For 10 crystals that contain silicon, we compute the volume per atom and Debye temperature with SevenNet-l3i5, using SevenNet, and collect the results in the table below. The mean atomic mass does not come from the calculations. It follows directly from the chemical formula.

| crystal | structure | mean atomic mass (u) | volume per atom (Å³) | elastic Debye temperature (K) |
|---|---|---|---|---|
| ZnSiO3 | R32 | 28.29 | 9.22 | 594 |
| TiSiO4 | I4_1md | 23.32 | 9.34 | 848 |
| Hf2SiGeO8 | Immm | 48.81 | 10.76 | 589 |
| Si4SnC5 | P3m1 | 29.11 | 11.60 | 753 |
| Ni8Si7Ge | R3 | 46.17 | 11.70 | 312 |
| Hf2Co4Si3Ge | Amm2 | 74.96 | 13.66 | 343 |
| TiCoIrSi2 | Cmme | 71.04 | 14.01 | 331 |
| Ba6SiGeO10 | I-42m | 60.26 | 17.71 | 312 |
| Mg3Si2GeP6 | C2 | 32.30 | 21.72 | 366 |
| Na4SiGeS6 | Cm | 32.09 | 25.20 | 246 |

- As a rule, the table shows a lower Debye temperature for crystals whose volume per atom is larger.
- The trend breaks for Mg3Si2GeP6 and Ni8Si7Ge. Although the volume per atom of Mg3Si2GeP6 is larger (21.72 Å³, compared with 11.70 Å³ for Ni8Si7Ge), the Debye temperature of Mg3Si2GeP6 is higher (366 K, compared with 312 K).
- Taking the 6 crystals that contain germanium as one group, we obtain a mean Debye temperature of 361 K. The other crystals give 632 K.

Whether all of these crystals can be made is a question these calculations do not answer, and some of them exist only on paper.